## Calculated elastic constant C11 and volume per atom for crystals of space group P-6m2

Each row is one of 7 crystals of space group P-6m2. The columns give the elastic constant C11 and volume per atom. These are calculated values (GFN1-xTB, tblite).

| crystal | C11 (GPa) | volume per atom (Å³) |
|---|---|---|
| Ge3C | 83 | 18.87 |
| WMoSe4 | 153 | 19.35 |
| AlB5P6 | 276 | 17.72 |
| ZrWSe4 | 128 | 21.29 |
| SiC | 376 | 11.66 |
| TaMo3S8 | 149 | 17.65 |
| FeB3N4 | 644 | 10.16 |

As a rule, a higher elastic constant C11 comes with a smaller volume per atom. There may be exceptions. Compare WMoSe4 (elastic constant C11 153 GPa, volume per atom 19.35 Å³) with Ge3C (elastic constant C11 83 GPa, volume per atom 18.87 Å³). WMoSe4 has the higher elastic constant C11, yet the larger volume per atom.